This table covers 9 crystals of space group Pmm2. Their band gaps come from HSE06 calculations run in VASP 6.6.1. The crystal structures were relaxed beforehand with PBEsol. Unlike the other columns, the mean atomic mass follows directly from the formula.

| crystal | band gap (eV) | mean atomic mass (u) |
|---|---|---|
| AlGaIn2Sb4 | 0.9 | 101.7 |
| ScAl2InSb4 | 1.4 | 87.6 |
| AlGaIn2As4 | 1.1 | 78.3 |
| Ga2In2As3P | 1.0 | 78.1 |
| AlInAsP | 1.8 | 61.9 |
| SrHfTiPbO6 | 3.7 | 61.7 |
| AlGaIn2P4 | 2.2 | 56.3 |
| CaTi2SnO6 | 3.0 | 35.1 |
| YScAl2N4 | 1.8 | 30.5 |

At 3.7 eV, the band gap of SrHfTiPbO6 is the largest in the set, and at 0.9 eV, that of AlGaIn2Sb4 is the smallest. Crystals with a larger band gap mostly have a lower mean atomic mass. Compare SrHfTiPbO6 with YScAl2N4: the band gap is 3.7 eV against 1.8 eV, while the mean atomic mass is 61.7 u against 30.5 u, so SrHfTiPbO6 has the higher mean atomic mass despite the larger band gap. Split by whether they contain indium, the crystals differ in mean band gap: 1.4 eV for those 6, 2.8 eV for the others. These calculations say nothing about whether each crystal can be made, and some of them exist only on paper.